## Calculated mean nearest-neighbour distance, longitudinal speed of sound, bulk modulus and minimum optical phonon frequency for crystals of space group C222

We report the mean nearest-neighbour distance, longitudinal speed of sound, bulk modulus and minimum optical phonon frequency of 12 crystals of space group C222. All values were computed with SevenNet-0 in SevenNet.

```
crystal      mean nearest-neighbour distance (Å)  longitudinal speed of sound (km/s)  bulk modulus (GPa)  min. optical phonon at Γ (cm⁻¹)
W2MoSi6                                    2.561                               5.533              207.25                            75.92
AlIn3Au2Sb6                                2.756                               3.029               45.87                            29.07
HfTa2Si6                                   2.590                               5.254              157.25                            78.45
In6P5N                                     2.431                               4.261               57.94                            58.01
TaNbV2O8                                   2.005                               6.170              150.82                            65.51
ZrHfNb2O8                                  2.051                               5.730              153.50                            51.14
CuAuSn8                                    2.833                               2.711               48.02                            20.12
Zr2GeO6                                    1.855                               5.913               76.78                            39.99
Zr2HfNbO8                                  2.067                               5.785              154.50                            56.08
Al6P5N                                     2.195                               7.749               99.56                           130.85
AuPdSn8                                    2.838                               2.713               49.33                            18.83
Zr2HfSiO8                                  1.936                               6.780              185.33                            86.09
```

Crystals with a higher longitudinal speed of sound tend to have a higher minimum optical phonon frequency. The trend is not strict. An exception appears for Zr2GeO6 and HfTa2Si6. Their longitudinal speeds of sound are 5.913 km/s and 5.254 km/s, so the longitudinal speed of sound of Zr2GeO6 is higher. Their minimum optical phonon frequencies are 39.99 cm⁻¹ and 78.45 cm⁻¹, so the minimum optical phonon frequency of Zr2GeO6 is lower. The trend likewise fails for ZrHfNb2O8 and In6P5N. With 5.730 km/s against 4.261 km/s, ZrHfNb2O8 has the higher longitudinal speed of sound. The minimum optical phonon frequency of ZrHfNb2O8 (51.14 cm⁻¹) is still lower than that of In6P5N (58.01 cm⁻¹). At 130.85 cm⁻¹, Al6P5N shows the highest minimum optical phonon frequency of the set. AuPdSn8 shows the lowest, with 18.83 cm⁻¹. Such calculations leave open whether each of these crystals can be made. Some are so far known only on paper.